For 12 crystals that contain platinum, we calculated the Debye temperature, elastic constant C13, Young's modulus and elastic constant C12 with PET-MAD-S 1.6, using UPET, and gathered the results in the table.

| crystal | elastic Debye temperature (K) | C13 (GPa) | Young's modulus (GPa) | C12 (GPa) |
|---|---|---|---|---|
| ZnPtAs2 (R3m) | 146 | 70 | 32.3 | 67 |
| Sr2AgPt (R3m) | 158 | 15 | 36.2 | 53 |
| Sr2ZnPt (R3m) | 174 | 18 | 40.0 | 34 |
| Hg3PtTeSe3 (P4/mmm) | 165 | 45 | 55.8 | 40 |
| PtPb3TeSe3 (P4/mmm) | 188 | 14 | 67.0 | 15 |
| Ag3Pt (I4/mmm) | 212 | 102 | 92.2 | 95 |
| TiAl2Pt (P3m1) | 352 | 80 | 144.2 | 93 |
| CoPtSeO (R3m) | 345 | 111 | 170.7 | 123 |
| TiPtMo2 (P4_2/mmc) | 337 | 147 | 196.5 | 134 |
| TaPtMo2 (P4_2/mmc) | 304 | 134 | 207.2 | 121 |
| Cu2PtRh (P4mm) | 355 | 157 | 221.7 | 110 |
| Al2PtRu (P4/mmm) | 450 | 134 | 282.1 | 116 |

Al2PtRu has the highest Debye temperature in the table, at 450 K, and ZnPtAs2 the lowest, at 146 K. Look down the table and a trend appears: crystals whose Debye temperature is higher usually have a Young's modulus that is higher. The trend does not hold for TiAl2Pt and TaPtMo2. With 352 K against 304 K, TiAl2Pt is the one whose Debye temperature is higher, but its Young's modulus is lower (144.2 GPa against 207.2 GPa).